Computed band gap, effective hole mass and effective electron mass of crystals of space group P4mm

The band gap, effective hole mass and effective electron mass in the following table were computed in CP2K 2026.2 with PBE, for 6 crystals of space group P4mm. The relaxation of the structures was done separately, with rev-vdW-DF2, before these calculations.

| crystal | band gap (eV) | hole mass (mₑ) | electron mass (mₑ) |
|---|---|---|---|
| SnPbO2 | 0.52 | 1.69 | 0.262 |
| GePbO2 | 0.91 | 1.09 | 0.271 |
| ZrHf2Pb3O9 | 2.21 | 0.60 | 0.311 |
| ZrSn2Pb3O9 | 1.59 | 1.52 | 0.355 |
| MgSn5O6 | 0.58 | 1.24 | 0.372 |
| SrSnO2 | 1.07 | 0.63 | 0.386 |

- On the whole, the effective hole mass tends to be smaller where the band gap is larger.
- Compare ZrSn2Pb3O9 and GePbO2: the band gap is larger for ZrSn2Pb3O9 (1.59 eV, against 0.91 eV), but the effective hole mass is larger (1.52 mₑ, against 1.09 mₑ).
- Of all the crystals here, SnPbO2 has the largest effective hole mass (1.69 mₑ), while ZrHf2Pb3O9 has the smallest (0.60 mₑ).